Films with (110) faces: ionisation energy and band gap

This section treats 6 films with (110) faces. The table gives their ionisation energy and band gap, each computed with HSE06 in VASP 6.6.1. A relaxation with r2SCAN precedes these calculations and fixes the crystal structures.

| crystal | crystal structure | film | ionisation energy (eV) | band gap (eV) |
|---|---|---|---|---|
| InAs(110) | zinc blende | 6.4 Å | 5.29 | 1.085 |
| InN(110) | zinc blende | 14.1 Å | 5.75 | 0.909 |
| Mg2Si(110) | antifluorite | 4.5 Å | 4.06 | 1.113 |
| Mg2C(110) | antifluorite | 7.7 Å | 4.21 | 0.912 |
| CuI(110) | zinc blende | 12.6 Å | 5.60 | 2.910 |
| InCuSe2(110) | I-42d | 4.1 Å | 5.94 | 2.258 |

For the band gap, CuI(110) marks the upper end of the table at 2.910 eV, and InN(110) marks the lower end at 0.909 eV. The data reveal no systematic link between the ionisation energy and the band gap.